### Shear modulus, elastic constant C44 and elastic constant C11 of crystals of space group R-3m

Each row of the table is one of 11 crystals of space group R-3m. The columns hold shear modulus, elastic constant C44 and elastic constant C11. These were obtained from calculations with PET-OMat-S in UPET 0.3.1.

```
crystal     shear modulus (GPa)  C44 (GPa)  C11 (GPa)
YAl4N5                      140     141.72        409
Cu5Pt2                       64      49.91        289
Cr6GaSi                      96      88.17        285
MnNi2Pt                      70      60.28        265
Mn3Fe5Pt2                    32      40.10        232
Ni4CuAgSn2                   24      24.90        225
CoNi4Si10                    45      40.79        211
Co3Pd2Si10                   44      45.78        206
ScAuO2                       35      12.83        182
Bi                           11       6.71         54
CaP2C                         6       3.28         37
```

For YAl4N5, the elastic constant C44 is 141.72 GPa. No other crystal in the table reaches this value. At the other end, CaP2C has the lowest elastic constant C44, 3.28 GPa. As a rule, the elastic constant C44 is higher in crystals whose shear modulus is higher. The tendency does not hold for every pair. For CoNi4Si10, the shear modulus is higher than for Co3Pd2Si10 (45 GPa and 44 GPa), but the elastic constant C44 is lower (40.79 GPa and 45.78 GPa).